Films that contain sulfur: work function, mean nearest-neighbour distance and density of states near the Fermi level

For 8 films that contain sulfur the calculated work function, mean nearest-neighbour distance and density of states near the Fermi level are given below. The calculations used PBE and were run in VASP.

```
crystal	crystal structure	film	work function (eV)	mean nearest-neighbour distance (Å)	DOS within 0.2 eV of the Fermi level (states/eV per atom)
Cu4SO3(101)	–	10 Å, S at the surface	5.3	1.965	0.49
Nb3W3S2O10(010)	–	11 Å, S at the surface	4.4	2.026	0.51
CuAgS2(010)	P2_1/c	9.3 Å	5.5	2.291	0.66
ZnCuS2(010)	Pmc2_1	13.0 Å	5.7	2.272	0.73
BaNiS2(100)	P4/nmm	6.6 Å	3.9	2.464	0.77
CoSbS(100)	Pmn2_1	5.5 Å	4.8	2.230	0.91
Ti3S2O(10-10)	–	8 Å, O at the surface	2.6	2.298	1.04
TiS(10-10)	–	8 Å, S at the surface	3.9	2.399	1.21
```

- Of all entries, TiS(10-10) shows the highest density of states near the Fermi level (1.21 states/eV per atom) and Cu4SO3(101) the lowest (0.49 states/eV per atom).
- In most pairs of crystals, the one with the larger mean nearest-neighbour distance also has the higher density of states near the Fermi level.
- CuAgS2(010) and CoSbS(100) go against this tendency. CuAgS2(010) has the larger mean nearest-neighbour distance (2.291 Å against 2.230 Å), yet its density of states near the Fermi level is lower (0.66 states/eV per atom against 0.91 states/eV per atom).
- CuAgS2(010) and Ti3S2O(10-10) are almost equal in mean nearest-neighbour distance, at 2.291 Å and 2.298 Å, but clearly apart in density of states near the Fermi level, at 0.66 states/eV per atom and 1.04 states/eV per atom.